For 9 crystals that contain nitrogen, the bulk modulus and estimated Vickers hardness below were calculated with PET-MAD-S 1.6 in UPET.

| crystal | bulk modulus (GPa) | estimated Vickers hardness (GPa) |
|---|---|---|
| Ge3N4 (I-43d) | 206 | 16.7 |
| Ge3Sn3N8 (Imm2) | 201 | 18.2 |
| GaAl3N4 (Pm) | 194 | 18.5 |
| Al3GaPN3 (P1) | 158 | 13.3 |
| SiGeSnN4 (Pm) | 149 | 10.2 |
| Al5Ga3P4N4 (P1) | 123 | 11.1 |
| Al2PN (R3m) | 122 | 10.2 |
| AlIn2Sb2N (I-4m2) | 65 | 3.8 |
| In6Sb2As2PN (Cm) | 57 | 3.7 |

The bulk modulus tends to be higher where the estimated Vickers hardness is higher. GaAl3N4 runs against this: its estimated Vickers hardness is higher than that of Ge3N4 (18.5 GPa against 16.7 GPa), but its bulk modulus is lower (194 GPa against 206 GPa).

The bulk modulus ranges from 57 GPa for In6Sb2As2PN to 206 GPa for Ge3N4. Mean bulk modulus: 185 GPa for the 3 crystals that contain germanium, 120 GPa for the rest.